**Calculated mean nearest-neighbour distance and density of crystals that contain niobium**

The mean nearest-neighbour distance and density were calculated for 15 crystals that contain niobium. The method is PBEsol. The program is VASP.

| crystal | structure | mean nearest-neighbour distance (Å) | density (g/cm³) |
|---|---|---|---|
| Li2TaNbO6 | C2/c | 1.978 | 5.34 |
| NbSi2SnC2 | P3m1 | 2.026 | 5.52 |
| NbGaGeC | P3m1 | 2.156 | 6.45 |
| HfNb3O8 | Pmmm | 2.026 | 6.82 |
| TaNbSi2 | P4/mmm | 2.549 | 8.26 |
| NbAg2OsO6 | R-3 | 2.028 | 8.54 |
| ZrHf2NbO8 | P-4m2 | 2.057 | 8.62 |
| Nb3AlRu8 | R3m | 2.641 | 10.25 |
| HfNbC | R3m | 2.195 | 10.60 |
| Nb4WMo3 | I4/mmm | 2.765 | 10.72 |
| HfNbCN | R3m | 2.228 | 10.97 |
| Ta2Nb3N5 | C2/m | 2.161 | 11.22 |
| TaNbCo4 | F-43m | 2.479 | 11.57 |
| NbW2Mo | Cmm2 | 2.718 | 14.45 |
| NbVIr6 | Fm-3m | 2.717 | 18.99 |

The mean nearest-neighbour distance and the density tend to rise together. A larger mean nearest-neighbour distance mostly goes with a higher density. The tendency does not hold for TaNbSi2 and Ta2Nb3N5. The mean nearest-neighbour distance of TaNbSi2 is larger (2.549 Å, against 2.161 Å for Ta2Nb3N5). Its density is lower (8.26 g/cm³, against 11.22 g/cm³). The largest value of the mean nearest-neighbour distance is 2.765 Å, for Nb4WMo3. The smallest is 1.978 Å, for Li2TaNbO6.